### Calculated defect formation energy, maximum shift of a host atom and outward shift of the neighbours of point defects in crystals that contain gallium

For 12 point defects in crystals that contain gallium, we calculated defect formation energy, maximum shift of a host atom and outward shift of the neighbours with PBE in the unnamed plane-wave code. The results are in the table.

| crystal | crystal structure | defect | defect formation energy (eV) | max. shift of a host atom (Å) | mean outward shift of neighbours (Å) |
|---|---|---|---|---|---|
| Be2Al3GaO8 | Pm | Al vacancy (site 1 of 3), cell of 41 atoms | 11.9 | 0.26 | 0.1 |
| Al2Ga3As5 | R3m | Al vacancy (site 2 of 2), cell of 39 atoms | 3.6 | 0.27 | −0.2 |
| Al2GaIn3P6 | P-4m2 | P vacancy (site 3 of 3), cell of 23 atoms | 2.6 | 0.38 | −0.2 |
| Ga2TeSe | – | Se-on-Ga antisite (next to 1 Ga and 3 Te), sheet, cell of 64 atoms | 2.2 | 0.27 | 0.2 |
| AlGa5As6 | R3 | As-on-Al antisite, cell of 48 atoms | 2.1 | 0.13 | 0.1 |
| GaPt | P2_13 | Ga vacancy, cell of 31 atoms | 1.9 | 0.11 | 0.0 |
| GaNi | CsCl type | Ga vacancy, cell of 31 atoms | 1.2 | 0.08 | 0.0 |
| La3Mg3Ga2Tl | P3 | La-on-Mg antisite, cell of 27 atoms | 0.9 | 0.18 | 0.1 |
| Ti2AlGa | Pmmm | Al-on-Ti antisite, cell of 32 atoms | 0.4 | 0.09 | 0.0 |
| Ga3AsP2 | P3m1 | As-on-P antisite (site 1 of 2), cell of 24 atoms | 0.2 | 0.08 | 0.1 |
| GaInAs2 | R3m | In-on-Ga antisite (site 1 of 2), cell of 32 atoms | 0.2 | 0.12 | 0.1 |
| GaAlP2 | P-4m2 | Al-on-Ga antisite, cell of 32 atoms | −0.4 | 0.01 | 0.0 |

Where the maximum shift of a host atom is larger, the defect formation energy is usually higher too. Not all crystals follow this. The In-on-Ga antisite in GaInAs2 has a larger maximum shift of a host atom than the Ga vacancy in GaNi, 0.12 Å against 0.08 Å. Its defect formation energy, 0.2 eV, is still lower than the 1.2 eV of the Ga vacancy in GaNi. The P vacancy in Al2GaIn3P6 and the Al vacancy in Be2Al3GaO8 break the trend too. The maximum shift of a host atom is 0.38 Å for the P vacancy in Al2GaIn3P6 and 0.26 Å for the Al vacancy in Be2Al3GaO8, so it is larger for the P vacancy in Al2GaIn3P6. The defect formation energy is 2.6 eV for the P vacancy in Al2GaIn3P6 and 11.9 eV for the Al vacancy in Be2Al3GaO8, so the P vacancy in Al2GaIn3P6's defect formation energy is lower. The P vacancy in Al2GaIn3P6 has the largest maximum shift of a host atom, at 0.38 Å. The Al-on-Ga antisite in GaAlP2 has the smallest maximum shift of a host atom, at 0.01 Å.

We treat the defects as neutral. Atoms are exchanged with the pure elements.